# Crystals with the wurtzite structure, calculated lattice parameter c, volume per atom and elastic constant C12

Table lists 11 crystals with the wurtzite structure with lattice parameter c, volume per atom and elastic constant C12, calculated with r2SCAN in VASP.

```
crystal  c (Å)  volume per atom (Å³)  C12 (GPa)
HgS       6.86                 26.19       51.4
InP       6.84                 25.72       49.0
MgSe      6.81                 26.19       41.8
WN        6.44                 11.67      275.8
AcN       6.25                 24.93       85.0
TaN       6.10                 13.00      173.4
LaN       5.84                 21.84      102.5
VN        5.46                 10.60      166.5
GeC       5.31                 11.93       91.2
BP        5.29                 11.64       57.0
SiC       5.05                 10.33      105.9
```

Crystals with a higher elastic constant C12 mostly have a smaller volume per atom. Counterexample: elastic constant C12 of WN is higher than that of SiC (275.8 GPa, 105.9 GPa), yet the volume per atom of WN is larger (11.67 Å³, 10.33 Å³). TaN against BP is a further case. The elastic constant C12 of TaN is higher (173.4 GPa against 57.0 GPa), while its volume per atom, at 13.00 Å³, is larger than the 11.64 Å³ found for BP. Of all entries, WN has the highest elastic constant C12 and MgSe the lowest (275.8 GPa and 41.8 GPa).